### Lattice parameter a, maximum zone-centre phonon frequency without LO shift and band gap of crystals of space group P-4m2

SIESTA calculations at the optB88-vdW level supplied the lattice parameter a, maximum zone-centre phonon frequency without LO shift and band gap of the 7 crystals of space group P-4m2 collected here.

```
crystal	a (Å)	max. phonon at Γ, no LO shift (cm⁻¹)	band gap (eV)
InCuSe2	4.229	200	0.0
MgHgI4	4.393	309	1.8
Ga2AsP	4.005	348	0.6
ZrHfO4	3.612	648	4.1
GaBP2	3.534	656	0.5
HfSnO4	3.613	663	1.5
B2PN	2.926	908	0.7
```

At the top stands B2PN, whose maximum zone-centre phonon frequency without LO shift of 908 cm⁻¹ is the highest in the table. At the other end lies InCuSe2, at 200 cm⁻¹. As a rule, though not without exceptions, the maximum zone-centre phonon frequency without LO shift is lower where the lattice parameter a is larger. The rule does not hold for every pair. MgHgI4 has a larger lattice parameter a than InCuSe2 (4.393 Å against 4.229 Å), yet a higher maximum zone-centre phonon frequency without LO shift (309 cm⁻¹ against 200 cm⁻¹).